## Results for crystals of space group Cm: formation energy and volume per atom

Below are formation energy and volume per atom for 16 crystals of space group Cm. All numbers come from our own PET-MAD-S 1.6 calculations in UPET.

| crystal | formation energy (eV/atom) | volume per atom (Å³) |
|---|---|---|
| HfTaW2N4 | -0.940 | 10.64 |
| Ga2InN3 | -0.431 | 12.67 |
| Si3Ge5C2 | 0.333 | 16.95 |
| NbAsP | -0.669 | 17.23 |
| In2AsN | -0.068 | 21.27 |
| Ge4P2IBr | 0.050 | 23.59 |
| Ga3SbAsP | -0.366 | 23.72 |
| Ga3InAs4 | -0.398 | 24.24 |
| Al2SbP | -0.437 | 24.63 |
| Ge2Sn2Te3S | -0.182 | 28.61 |
| HgCdSe2 | -0.509 | 29.33 |
| Ge2Pb2TeSe3 | -0.374 | 29.62 |
| GaIn5Sb3As3 | -0.278 | 30.52 |
| Ge2Sb2Te5 | -0.054 | 31.87 |
| Hg2PbTe2Se | -0.299 | 33.95 |
| Cd4Hg3Te6Se | -0.440 | 34.40 |

Comparing the formation energy with the volume per atom across the table reveals no clear pattern. The formation energy spans from -0.940 eV/atom for HfTaW2N4 to 0.333 eV/atom for Si3Ge5C2.